The following table gives calculated values for the density and mean nearest-neighbour distance of 12 crystals of space group C2/m. The calculations were carried out in LAMMPS 22 Jul 2025 with EAM. Only the mean atomic mass is not a calculated quantity here, as it follows from the formula.

```
crystal    density (g/cm³)  mean nearest-neighbour distance (Å)  mean atomic mass (u)
AlPb                 7.927                                 3.00                117.09
TiAl5                2.979                                 2.88                 30.46
TiAl4                3.043                                 2.87                 31.16
Al5Ag                4.036                                 2.85                 40.46
AlAg                 6.702                                 2.84                 67.43
TiTa2W              14.267                                 2.81                148.40
Ta5Ag3              13.977                                 2.80                153.55
Au2PdPt12           20.565                                 2.76                189.42
TiW3                15.301                                 2.71                149.85
TiW4                16.009                                 2.71                156.65
Fe2Co2Ni             8.513                                 2.50                 57.65
Fe3Ni8Pt            10.287                                 2.49                 69.35
```

When we compare density and mean nearest-neighbour distance, we find that they tend to move in opposite directions: a higher density mostly goes with a smaller mean nearest-neighbour distance. The tendency does not hold for every pair. Compare Au2PdPt12 and Fe3Ni8Pt: Au2PdPt12 has the higher density (20.565 g/cm³ against 10.287 g/cm³), while its mean nearest-neighbour distance is larger (2.76 Å against 2.49 Å). The mean nearest-neighbour distance ranges from 2.49 Å for Fe3Ni8Pt to 3.00 Å for AlPb.